**Computed shear modulus and longitudinal speed of sound of crystals of four elements**

We compute the shear modulus and longitudinal speed of sound of 12 crystals of four elements with PBEsol, using the unnamed plane-wave code, and collect the results in the table.

| crystal | shear modulus (GPa) | longitudinal speed of sound (km/s) |
|---|---|---|
| Cs2AuPCl6 (P4/mmm) | 14.50 | 3.383 |
| CdCu2SnTe4 (Aem2) | 14.90 | 3.351 |
| Gd4BiSbO4 (P4/mmm) | 36.21 | 3.764 |
| Al6SbAs4P (Cm) | 37.03 | 5.741 |
| NiCuPd2Sn4 (C2/m) | 37.04 | 4.276 |
| Be2GeSnAs4 (I-4) | 47.20 | 5.122 |
| GaIn3Cd2O8 (R-3m) | 48.30 | 5.524 |
| Ta4Se3SN4 (I4mm) | 64.93 | 5.174 |
| NaHf2BiO6 (R3) | 69.56 | 5.019 |
| SiGeSn2O8 (Cmm2) | 116.61 | 7.722 |
| CuIrWMo (Pmm2) | 121.36 | 5.391 |
| ZrHf2TiN4 (C2/m) | 167.03 | 6.913 |

Crystals with a higher longitudinal speed of sound mostly have a higher shear modulus as well. Al6SbAs4P and NaHf2BiO6 run against this tendency: Al6SbAs4P has the higher longitudinal speed of sound of the two (5.741 km/s against 5.019 km/s), yet its shear modulus, 37.03 GPa, is lower than that of NaHf2BiO6, 69.56 GPa. ZrHf2TiN4 shows the highest shear modulus in the table (167.03 GPa), while Cs2AuPCl6 shows the lowest (14.50 GPa).